Crystals of space group P3m1 that contain sulfur: band gaps

The values in the table come from WC calculations in PySCF 2.15.1 and give the band gaps of 9 crystals of space group P3m1 that contain sulfur. Before these calculations, the crystal structures are relaxed with PBEsol. We take the mean atomic mass directly from the formula rather than from the calculations. Not every crystal here is known to exist outside of calculations, and this kind of calculation cannot settle whether it can be made.

| crystal | mean atomic mass (u) | band gap (eV) |
|---|---|---|
| Cd3TeSeS | 95.98 | 0.0 |
| ZnGeCS | 45.52 | 1.4 |
| ZnSiCS | 34.38 | 1.2 |
| Zn2SeS | 60.45 | 1.3 |
| Zn2CdS3 | 56.56 | 1.3 |
| Sn3TeSeS | 99.13 | 0.0 |
| SnPbSeS | 109.24 | 0.0 |
| Cd2SeS | 83.96 | 0.5 |
| Pb3TeSeS | 143.37 | 0.2 |

The mean atomic mass and the band gap largely run against each other: a higher mean atomic mass usually comes with a smaller band gap. The tendency does not hold for Pb3TeSeS and Cd3TeSeS. With 143.37 u against 95.98 u, Pb3TeSeS has the higher mean atomic mass, yet its band gap is larger: 0.2 eV against 0.0 eV.